For 9 point defects in crystals that contain silicon, the table gives the defect formation energy, maximum atomic spin moment and maximum gap near the Fermi level as calculated with r2SCAN. The calculations were run in GPAW.

```
crystal    crystal structure                                                                  defect  defect formation energy (eV)  max. spin moment of an atom (μB)  max. gap near the Fermi level (eV)
SiO2                P4_2/mnm                                            Si vacancy, cell of 23 atoms                          14.9                             0.387                                6.43
Si3N4                  I-43d                                             N vacancy, cell of 27 atoms                           3.8                             0.111                                2.14
SiC                 wurtzite  C vacancy, −0.75% biaxial strain in the (0001) plane, cell of 47 atoms                           4.7                             0.207                                1.34
Mg4SiSnO8              F-43m                                            Mg vacancy, cell of 27 atoms                           9.3                             0.331                                2.96
ZrSi3O8                 Cmmm                              Si vacancy (site 2 of 2), cell of 23 atoms                          12.7                             0.487                                3.93
Si2GeSnO8                 Pm                              Si vacancy (site 2 of 2), cell of 47 atoms                          14.2                             0.475                                2.35
Zn2SiO4                I-42d                                            Zn vacancy, cell of 27 atoms                           7.1                             0.164                                3.51
Mg2TiSiO6                 R3                              Mg vacancy (site 2 of 2), cell of 39 atoms                           9.4                             0.157                                3.64
Sc2Si2O7                C2/m                                            Sc vacancy, cell of 32 atoms                          15.1                             0.415                                4.26
```

Crystals with a larger maximum atomic spin moment mostly have a higher defect formation energy as well. This does not hold for the C vacancy in SiC and the Mg vacancy in Mg2TiSiO6. Although the C vacancy in SiC has a larger maximum atomic spin moment, 0.207 μB against 0.157 μB, its defect formation energy of 4.7 eV is lower than the 9.4 eV of the Mg vacancy in Mg2TiSiO6. Of the Si vacancy in ZrSi3O8 and the Si vacancy in SiO2, the Si vacancy in ZrSi3O8 has the larger maximum atomic spin moment, 0.487 μB to 0.387 μB, and still its defect formation energy (12.7 eV) is lower than that of the Si vacancy in SiO2 (14.9 eV). So this pair breaks the tendency too. All defects here are neutral. Their energies refer to atoms exchanged with the pure elements.